**Density, band gap and mean nearest-neighbour distance of crystals of space group P4_32_12**

We calculated density, band gap and mean nearest-neighbour distance for 6 crystals of space group P4_32_12 with r2SCAN, using the unnamed code. The table gives the results.

```
crystal  density (g/cm³)  band gap (eV)  mean nearest-neighbour distance (Å)
Ag2S                 6.8          0.167                                2.531
Ge                   5.8          0.710                                2.484
Cu2S                 6.1          0.888                                2.273
Si                   2.5          1.420                                2.370
GeO2                 3.9          4.199                                1.744
SiO2                 2.3          6.343                                1.612
```

In most cases, the mean nearest-neighbour distance decreases as the band gap increases. An exception: the band gap of Si is larger than that of Cu2S (1.420 eV against 0.888 eV), whereas its mean nearest-neighbour distance is larger (2.370 Å against 2.273 Å). The mean nearest-neighbour distance ranges from 1.612 Å for SiO2 to 2.531 Å for Ag2S.